**Summary: shear modulus, volume per atom and elastic constant C33 of crystals that contain oxygen**

Using SevenNet 0.13.0 with SevenNet-l3i5, I calculated the shear modulus, volume per atom and elastic constant C33 of 12 crystals that contain oxygen, and these are the values. The mean atomic mass requires no calculation beyond the formula itself.

| crystal | mean atomic mass (u) | shear modulus (GPa) | volume per atom (Å³) | C33 (GPa) |
|---|---|---|---|---|
| AlIrO4 (I4_1md) | 47 | 105.04 | 10.11 | 439.38 |
| Al2RuBiO6 (R3) | 46 | 73.28 | 10.67 | 222.63 |
| Hf2Sn3O10 (R-3m) | 58 | 56.00 | 11.26 | 148.24 |
| Li2PbTeO6 (R3) | 44 | 60.51 | 11.43 | 180.08 |
| LaScTiAlO6 (R3) | 35 | 64.60 | 11.66 | 228.29 |
| TiMnPb2O6 (P4/mmm) | 61 | 78.41 | 12.26 | 290.93 |
| LiHf2BiO6 (R3) | 67 | 52.33 | 13.24 | 164.36 |
| In2O3 (R-3c) | 56 | 57.74 | 13.27 | 194.33 |
| SiO2 (P3_221) | 20 | 40.75 | 13.41 | 87.19 |
| BaSrTiSnO6 (I-4) | 49 | 80.45 | 13.48 | 260.62 |
| Sr2MnSnO6 (P-3m1) | 44 | 17.86 | 14.70 | 242.05 |
| Sc6O (P-31m) | 41 | 41.48 | 20.29 | 183.07 |

In general, where the shear modulus is higher, the elastic constant C33 tends to be higher too. One exception is Li2PbTeO6: its shear modulus is higher than that of Sr2MnSnO6 (60.51 GPa against 17.86 GPa), yet its elastic constant C33 is lower (180.08 GPa against 242.05 GPa). The elastic constant C33 ranges from 87.19 GPa for SiO2 to 439.38 GPa for AlIrO4.

These calculations do not show whether all of these crystals can be made, and some of them exist only on paper.